**A table of change in volume per atom and gap between filled and empty levels for point defects in crystals that contain oxygen**

This table covers 11 point defects in crystals that contain oxygen. The change in volume per atom and gap between filled and empty levels shown for each were computed with r2SCAN+D4, and the runs were done in the unnamed plane-wave code.

```
crystal,crystal structure,defect,change in volume (%),gap between filled and empty levels (eV)
ZnSe2O5,Pbcn,"N-doped, cell of 32 atoms",0.20,0.61
InGaZnO4,R3m,"Li-doped, cell of 28 atoms",0.53,0.24
Bi2SeO2,I4/mmm,25% In,1.02,1.43
InAgO2,R-3m,"Hg-doped, cell of 28 atoms",1.21,0.00
Na3ClO,Pm-3m,"Te-doped, cell of 40 atoms",2.16,0.00
Mg2ZnO3,P-3m1,"In-doped, cell of 54 atoms",2.47,0.00
LaAlO3,R-3c,"Hg-doped, cell of 70 atoms",2.98,0.00
MgO,rock salt,"F-doped, cell of 32 atoms",3.51,0.00
CaZn3O4,R3m,25% F,7.31,0.00
ZnO,R3m,20% In,7.49,0.00
NaHO,P2_1/m,"Sr-doped, cell of 48 atoms",8.70,0.00
```

The gap between filled and empty levels and the change in volume per atom tend to move in opposite directions, so a larger gap between filled and empty levels usually comes with a smaller change in volume per atom. One exception is Bi2SeO2 with 25% In, with a gap between filled and empty levels of 1.43 eV and a change in volume per atom of 1.02 %, compared with N-doped ZnSe2O5, with a gap between filled and empty levels of 0.61 eV and a change in volume per atom of 0.20 %. Its gap between filled and empty levels is larger, but its change in volume per atom is larger. The change in volume per atom is largest for Sr-doped NaHO, with 8.70 %, and smallest for N-doped ZnSe2O5, with 0.20 %.